Listed here are 6 films with (11-20) faces together with their surface energy and mean nearest-neighbour distance, each calculated with PET-OMAD-S+D3(BJ) in UPET.

| crystal | crystal structure | film | surface energy (J/m²) | mean nearest-neighbour distance (Å) |
|---|---|---|---|---|
| ZnSiN2(11-20) | R3m | 7.6 Å | 1.65 | 1.76 |
| AlP(11-20) | wurtzite | 3.9 Å | 1.08 | 2.30 |
| GaAlAs2(11-20) | R3m | 4.0 Å | 0.87 | 2.40 |
| GaCuTeS(11-20) | R3m | 7.9 Å | 0.59 | 2.30 |
| ZnTe(11-20) | wurtzite | 4.3 Å | 0.50 | 2.56 |
| Cd2TeSe(11-20) | P3m1 | 6.6 Å | 0.47 | 2.63 |

The surface energy ranges from 0.47 J/m² for Cd2TeSe(11-20) to 1.65 J/m² for ZnSiN2(11-20). Crystals with a higher surface energy tend to have a smaller mean nearest-neighbour distance. GaAlAs2(11-20) and GaCuTeS(11-20) run against this tendency. GaAlAs2(11-20) has the higher surface energy of the two (0.87 J/m² against 0.59 J/m²), yet its mean nearest-neighbour distance is larger (2.40 Å against 2.30 Å). For the 3 entries that contain tellurium, the surface energy averages 0.52 J/m². The remaining entries average 1.20 J/m².